**Work function and density of states near the Fermi level of films with (0001) faces**

Here are the calculated work function and density of states near the Fermi level of 6 films with (0001) faces. Method: r2SCAN, run in VASP 6.6.1. All crystal structures had been relaxed with PBE before these calculations.

| crystal | crystal structure | film | work function (eV) | DOS within 0.2 eV of the Fermi level (states/eV per atom) |
|---|---|---|---|---|
| Mn3Ir(0001) | – | 8 Å, Mn at the surface | 5.0 | 1.151 |
| TaGe2(0001) | P6_222 | 11.3 Å | 4.4 | 0.647 |
| Li3Al2(0001) | R-3m | 4.7 Å | 2.8 | 0.560 |
| KLi2Bi(0001) | – | 8 Å, K at the surface | 1.8 | 0.199 |
| Mg2AlAu(0001) | – | 8 Å, Al at the surface | 4.3 | 0.295 |
| WMo3(0001) | R-3m | 5.5 Å | 4.1 | 0.965 |

The highest density of states near the Fermi level is found for Mn3Ir(0001) (1.151 states/eV per atom), the lowest density of states near the Fermi level for KLi2Bi(0001) (0.199 states/eV per atom). In most cases, the crystal with the larger work function also has the higher density of states near the Fermi level. TaGe2(0001) and WMo3(0001) break the trend. With 4.4 eV, the work function of TaGe2(0001) is larger than the 4.1 eV of WMo3(0001). The density of states near the Fermi level of TaGe2(0001) is lower, though: 0.647 states/eV per atom against 0.965 states/eV per atom.